Calculated volume per atom and effective hole mass of crystals of space group Cmm2 that contain oxygen

Below are the volume per atom and effective hole mass of 8 crystals of space group Cmm2 that contain oxygen. They come from PBEsol calculations in GPAW. The results do not establish that all these crystals can be prepared. A number of them are known only in theory.

| crystal | volume per atom (Å³) | hole mass (mₑ) |
|---|---|---|
| Si2GeSnO8 | 9.3 | 1.372 |
| SiGeSn2O8 | 10.3 | 1.486 |
| Ti2GeSnO8 | 10.6 | 1.632 |
| HfGe2SnO8 | 10.9 | 1.655 |
| HfSiSn2O8 | 11.1 | 1.656 |
| Hf2GeSnO8 | 11.7 | 1.823 |
| Zr2GeSnO8 | 11.7 | 1.846 |
| V2MoO8 | 12.9 | 1.944 |

The volume per atom is largest for V2MoO8, at 12.9 Å³, and smallest for Si2GeSnO8, at 9.3 Å³. The volume per atom largely follows the effective hole mass. Crystals with a larger effective hole mass mostly show a larger volume per atom. On average, the volume per atom is 10.2 Å³ for the 3 crystals that contain silicon. For the rest, it is 11.6 Å³.